For 8 films with (101) faces, the density of states near the Fermi level and work function were calculated with r2SCAN, using the unnamed code, and are summarised in the table. All calculations were performed on structures relaxed with PBEsol.

\begin{tabular}{lrrrr}
\hline
crystal & crystal structure & film & DOS within 0.2 eV of the Fermi level (states/eV per atom) & work function (eV) \\
\hline
CoMo(101) & P4/mmm & 8.5 Å & 1.1 & 5.002 \\
FeNi(101) & – & 10 Å, Fe at the surface & 0.7 & 4.968 \\
AgAu(101) & P4/mmm & 14.1 Å & 0.2 & 4.731 \\
TiSb2(101) & I4/mcm & 6.5 Å & 0.5 & 4.382 \\
Fe2B(101) & I4/mcm & 6.4 Å & 0.4 & 4.170 \\
Zr2Ga(101) & I4/mcm & 4.2 Å & 1.2 & 3.836 \\
Tl2Au(101) & I4/mcm & 11.1 Å & 0.3 & 3.734 \\
BaMn2P2(101) & I4/mmm & 3.6 Å & 0.6 & 3.692 \\
\hline
\end{tabular}

The highest density of states near the Fermi level in the table is found for Zr2Ga(101) (1.2 states/eV per atom), the lowest for AgAu(101) (0.2 states/eV per atom). Within this set, the work function cannot be inferred from the density of states near the Fermi level, as no clear relation between them is seen.